The following table collects density of states near the Fermi level, degree of spin polarisation near the Fermi level and net spin moment per atom for 16 crystals that contain cobalt. These are calculated values, obtained with TPSS using VASP. Before these calculations, the structures had been relaxed with another method, PBE. The mean atomic mass in the table is not a result of the calculations. It follows directly from the formula.

```
crystal      structure  DOS within 0.2 eV of the Fermi level (states/eV per atom)  degree of spin polarisation (%)  mean atomic mass (u)  net moment per atom (μB)
Mn6Co2CN        P4/mmm                                                       0.70                               35                    47                     1.918
MnCo2Si        Heusler                                                       0.31                              100                    50                     1.250
MnCo              C2/m                                                       1.24                               24                    57                     1.942
FeCo              C2/m                                                       0.75                               61                    57                     2.203
Fe3Co5            Pmm2                                                       0.76                               58                    58                     2.004
Mn2Co3Ni3        P-4m2                                                       1.29                                7                    58                     1.362
FeCoNi2          F-43m                                                       1.09                               71                    58                     1.411
FeCo2Ni2        I4/mmm                                                       1.09                               70                    58                     1.453
Fe2Co3Ni2Pd       Pmm2                                                       0.72                               58                    64                     1.519
NbCo6Mo         P4/mmm                                                       0.67                                1                    68                     0.265
FeCo2Pd2        I4/mmm                                                       0.77                               65                    77                     1.399
CoRu              P2/m                                                       1.45                               12                    80                     0.512
CoRu              Cmmm                                                       1.42                               13                    80                     0.460
CoNiPd2             Cm                                                       1.19                               77                    83                     0.826
CoAg3             R-3m                                                       0.59                               53                    96                     0.458
Co2NiPt3         P-3m1                                                       1.26                               79                   127                     0.971
```

Among the crystals in the table, MnCo2Si has the highest degree of spin polarisation near the Fermi level (100 %), and NbCo6Mo has the lowest degree of spin polarisation near the Fermi level (1 %). For these crystals the degree of spin polarisation near the Fermi level does not follow the net spin moment per atom in any clear way. A similar net spin moment per atom does not mean a similar degree of spin polarisation near the Fermi level. CoRu (Cmmm) (0.460 μB) and CoAg3 (0.458 μB) show this, with degrees of spin polarisation near the Fermi level of 13 % and 53 %.